Below are 7 crystals of space group P3m1 that contain sulfur with their formation energy, density and lattice parameter a. I computed every value in VASP at the PBE+D3(BJ) level.

```
crystal     formation energy (eV/atom)  density (g/cm³)   a (Å)
NbSn3Se6S2                      -0.485             5.77  3.7070
TiTaMo2S8                       -1.095             5.24  3.2224
Ti2Pt2Se7S                      -0.754             7.26  3.6209
Au8TeSe4S3                       0.162             9.16  4.3048
NbSn2Se3S3                      -0.572             5.47  3.6261
Nb2Mo2Se7S                      -0.784             6.63  3.3307
NbMo3Se4S4                      -0.866             6.06  3.2485
```

Every crystal holds the same rank by formation energy as by lattice parameter a. The lattice parameter a ranges from 3.2224 Å for TiTaMo2S8 up to 4.3048 Å for Au8TeSe4S3.